**Calculated maximum atomic spin moment and formation energy for crystals of space group P2/m**

Here are 14 crystals of space group P2/m with their maximum atomic spin moment and formation energy. The values were calculated with PBE, using VASP.

| crystal | max. spin moment of an atom (μB) | formation energy (eV/atom) |
|---|---|---|
| Ti3VO8 | 1.0 | -2.853 |
| Nb3VO8 | 1.8 | -2.546 |
| V9Mn3B8 | 0.0 | -0.702 |
| Zr4In5Ni2 | 0.0 | -0.378 |
| Zr4In5Fe2 | 0.8 | -0.295 |
| Ti3Al2Cu | 0.3 | -0.291 |
| Fe3NiAs8 | 0.5 | -0.262 |
| Zr4Cd5Co2 | 0.0 | -0.224 |
| Zr2Mn3Sb4 | 3.4 | -0.215 |
| Ti4In5Fe2 | 0.0 | -0.214 |
| In9Ni2Cu9 | 0.0 | -0.040 |
| Fe7Co6Ni | 2.8 | -0.040 |
| CoCu2Pt | 1.7 | -0.005 |
| MnCo3 | 2.9 | 0.081 |

MnCo3 has the highest formation energy in the table, at 0.081 eV/atom. The lowest formation energy belongs to Ti3VO8, at -2.853 eV/atom. There is no clear pattern linking the maximum atomic spin moment to the formation energy in these data. The 3 crystals that contain vanadium have a mean formation energy of -2.034 eV/atom, the others one of -0.171 eV/atom.